This table holds calculated formation energy, mean nearest-neighbour distance and Young's modulus for 10 crystals of four elements. The method was SevenNet-l3i5+D3(BJ), run in SevenNet 0.13.0.

```
crystal      structure  formation energy (eV/atom)  mean nearest-neighbour distance (Å)  Young's modulus (GPa)
Bi2Sb2Te5Se         Pm                     −0.2182                                2.958                     41
MgZnHgTe3       C222_1                     −0.4256                                2.716                     36
Cs2ZnCdO3           Pc                     −1.1979                                2.289                     61
Sr2NbAlO6       P4/mmm                     −2.9885                                2.089                    250
Cd4SiSnO8         P2/m                     −1.5368                                2.049                    132
Ga2InCuO4        P-6m2                     −1.3935                                1.987                    135
Cu2GeSnO6           R3                     −1.1386                                1.958                    131
Li4Ta3NbO12         R3                     −2.6939                                1.944                    165
NbInGe2O8        I-4m2                     −1.8551                                1.820                    185
AlIn3P2O10          P1                     −2.0580                                1.707                     98
```

Crystals with a higher Young's modulus tend to have a lower formation energy. The rule is not strict. Ga2InCuO4 and AlIn3P2O10 break the pattern. With 135 GPa against 98 GPa, Ga2InCuO4 has the higher Young's modulus. Its formation energy of −1.3935 eV/atom is higher than the −2.0580 eV/atom of AlIn3P2O10. The mean Young's modulus is 200 GPa for the 3 crystals that contain niobium, and 91 GPa for the rest.